# Density of states near the Fermi level and formation energy of crystals that contain copper: calculated values

Listed below are 14 crystals that contain copper with their density of states near the Fermi level and formation energy, calculated in GPAW at the PBEsol level. Unlike the other columns, the mean atomic mass comes directly from the formula.

```
crystal      structure  DOS within 0.2 eV of the Fermi level (states/eV per atom)  formation energy (eV/atom)  mean atomic mass (u)
MgCuO2          Pmc2_1                                                      0.634                     -1.4538                    30
Hf2CuAuSi4       P-4m2                                                      0.386                     -0.5031                    91
Sr2Cu2SiGe        Pmm2                                                      0.584                     -0.3798                    67
Al3NiCu2        P4/mmm                                                      0.216                     -0.3613                    44
CrCuSe2            R3m                                                      0.173                     -0.3294                    68
TiAlCu2           P4mm                                                      0.641                     -0.2048                    50
CuPd3Sn2Bi2       Pmm2                                                      0.456                     -0.1483                   130
Al2Cu             Pmmm                                                      0.301                     -0.0725                    39
InCu2Au          F-43m                                                      0.269                     -0.0360                   110
Al5Cu             Amm2                                                      0.402                      0.0149                    33
Fe2CoCu           Pmmm                                                      0.945                      0.1027                    59
Cd3Cu5            Pmm2                                                      0.322                      0.1117                    82
Cu3Ru           P4/mmm                                                      0.798                      0.1891                    73
FeCuB8            C2/m                                                      0.213                      0.2000                    21
```

In the table, the density of states near the Fermi level of Fe2CoCu (0.945 states/eV per atom) is the highest, and that of CrCuSe2 (0.173 states/eV per atom) the lowest. No consistent trend connects the mean atomic mass with the density of states near the Fermi level here. The mean atomic mass of Sr2Cu2SiGe, 67 u, is close to that of CrCuSe2, 68 u. Their densities of states near the Fermi level differ clearly: 0.584 states/eV per atom against 0.173 states/eV per atom.